### Results for films that contain germanium: surface energy, minimum direct gap and mean nearest-neighbour distance

Calculations with PBEsol in the unnamed plane-wave code gave the surface energy, minimum direct gap and mean nearest-neighbour distance of 15 films that contain germanium. These values are collected in the table.

| crystal | crystal structure | film | surface energy (J/m²) | minimum direct gap (eV) | mean nearest-neighbour distance (Å) |
|---|---|---|---|---|---|
| ThGeO4(001) | I4_1/a | 8.6 Å | 1.011 | 3.77 | 1.8670 |
| SiGeO4(110) | I4_1md | 4.3 Å | 1.052 | 3.23 | 1.7419 |
| Ca2Ge3O8(110) | C2/m | 15.4 Å | 0.986 | 3.06 | 1.9022 |
| MgGeO3(10-11) | R-3 | 4.1 Å | 1.204 | 3.04 | 1.8999 |
| GeTe2O6(010) | P2_1/c | 6.9 Å | 0.504 | 2.67 | 1.9072 |
| LiGeBO4(100) | I-4 | 4.5 Å | 1.408 | 2.34 | 1.5705 |
| TiGeO4(010) | Cmmm | 6.4 Å | 0.746 | 1.82 | 1.8414 |
| GeSn4Te2S3(010) | R3m | 8.3 Å | 0.248 | 0.92 | 2.6686 |
| ZnBeGeSnP4(100) | I-4 | 8.1 Å | 1.022 | 0.81 | 2.2767 |
| Ge3Sn3Te3SeS2(010) | Cm | 12.4 Å | 0.302 | 0.75 | 2.6167 |
| Ge2SnTe2Se(010) | Cm | 6.3 Å | 0.416 | 0.72 | 2.6524 |
| GeSe2(110) | Pa-3 | 9.6 Å | 0.239 | 0.69 | 2.4405 |
| Ge3SnTe2Se2(010) | Cm | 8.2 Å | 0.295 | 0.68 | 2.6520 |
| GeSn4Te5(110) | I4 | 13.9 Å | 0.310 | 0.65 | 2.9363 |
| GePb2C(11-20) | R3m | 4.0 Å | 0.474 | 0.50 | 2.3327 |

The minimum direct gap is largest for ThGeO4(001) and smallest for GePb2C(11-20). The values are 3.77 eV and 0.50 eV. In most pairs of crystals, the one with the larger minimum direct gap has the smaller mean nearest-neighbour distance. GeSn4Te2S3(010) is an exception. Its minimum direct gap is larger than that of GePb2C(11-20), 0.92 eV against 0.50 eV. Yet its mean nearest-neighbour distance is larger, 2.6686 Å against 2.3327 Å. The mean minimum direct gap is 2.85 eV for the 7 crystals that contain oxygen. It is 0.71 eV for the remaining ones.